I used VASP with r2SCAN+rVV10 to calculate the maximum gap near the Fermi level and substitution energy of 9 point defects in crystals that contain molybdenum, and the table lists the results.

```
crystal	crystal structure	defect	max. gap near the Fermi level (eV)	substitution energy (eV)
W2Mo2Te5Se2S	Cm	P-doped, cell of 24 atoms	0.435	0.29
WMo2Te4Se2	P3m1	S-doped, cell of 63 atoms	0.699	-1.19
Mo4Te5S3	Cm	Cl-doped, cell of 24 atoms	0.253	0.86
Mo4Te5Se3	Pm	S-doped, cell of 24 atoms	0.578	-0.31
WMo3Te5S3	Cm	Cl-doped, cell of 24 atoms	0.336	1.03
MoTe2	P6_3/mmc	Ti-doped, cell of 24 atoms	0.567	-0.62
MoO3	P2_1/m	Bi-doped, cell of 32 atoms	1.236	7.67
WMoTe4	P-6m2	I-doped, cell of 24 atoms	0.631	0.82
MoS2	P6_3/mmc	Pt-doped, cell of 24 atoms	0.363	4.66
```

Among these crystals, the maximum gap near the Fermi level reaches its maximum of 1.236 eV for Bi-doped MoO3 and its minimum of 0.253 eV for Cl-doped Mo4Te5S3. Sorting the crystals by substitution energy does not bring their maximum gaps near the Fermi level into any recognizable pattern.